# Distance to the site's neighbours and substitution energy for a set of point defects in crystals that contain phosphorus

For this exercise we took 20 point defects in crystals that contain phosphorus and calculated their distance to the site's neighbours and substitution energy with PBEsol, using the unnamed plane-wave code. The results are in the table.

\begin{tabular}{lrrrr}
\hline
crystal & crystal structure & defect & mean distance to neighbours (Å) & substitution energy (eV) \\
\hline
In4CdP4S & R3m & Al-doped, cell of 40 atoms & 2.40 & -0.646 \\
Ga2In6As7P & Pm & Mg-doped, cell of 32 atoms & 2.58 & 0.235 \\
In2SbP & R3m & Sn-doped, cell of 28 atoms & 2.74 & 0.636 \\
AlGa3As2P2 & Cm & Ge-doped, cell of 32 atoms & 2.45 & 1.509 \\
Th4AsP3 & Im-3m & Ge-doped, cell of 32 atoms & 3.05 & 1.364 \\
BaCuSi2P3 & P2\_1/m & La-doped, cell of 42 atoms & 3.22 & 0.537 \\
Al3GaP2N2 & P3m1 & Zn-doped, cell of 32 atoms & 2.11 & 0.213 \\
BaLiP & P-62m & Se-doped, cell of 27 atoms & 3.08 & -0.559 \\
SrHfP2 & R-3m & Y-doped, cell of 28 atoms & 2.86 & -0.971 \\
MgGeP2 & I-42d & In-doped, cell of 40 atoms & 2.52 & 1.509 \\
Ga5As3P2 & R3m & S-doped, cell of 40 atoms & 2.47 & 0.349 \\
SrPt3P & P4/nmm & Al-doped, cell of 30 atoms & 2.52 & 0.053 \\
YPO4 & I4\_1/amd & N-doped, cell of 36 atoms & 1.62 & 5.290 \\
MgSiP2 & I-42d & Ge-doped, cell of 40 atoms & 2.36 & 1.888 \\
LiNi2P2 & I4/mmm & Cd-doped, cell of 25 atoms & 2.92 & 1.689 \\
CaCuP & P6\_3/mmc & Au-doped, cell of 24 atoms & 2.42 & 0.003 \\
NbP & I4\_1md & Se-doped, cell of 36 atoms & 2.57 & 0.484 \\
CdGeP2 & I-42d & Zn-doped, cell of 32 atoms & 2.34 & 1.111 \\
Cr2WP3 & P-6m2 & Pb-doped, cell of 24 atoms & 2.59 & 6.383 \\
AlInB2P4 & Amm2 & Sn-doped, cell of 32 atoms & 2.48 & 1.969 \\
\hline
\end{tabular}

In this set of crystals, the substitution energy told us little about the distance to the site's neighbours. We saw no clear pattern between them. The distance to the site's neighbours was largest for La-doped BaCuSi2P3 at 3.22 Å and smallest for N-doped YPO4 at 1.62 Å. The defects we considered were neutral. Their energies referred to atoms exchanged with the pure elements.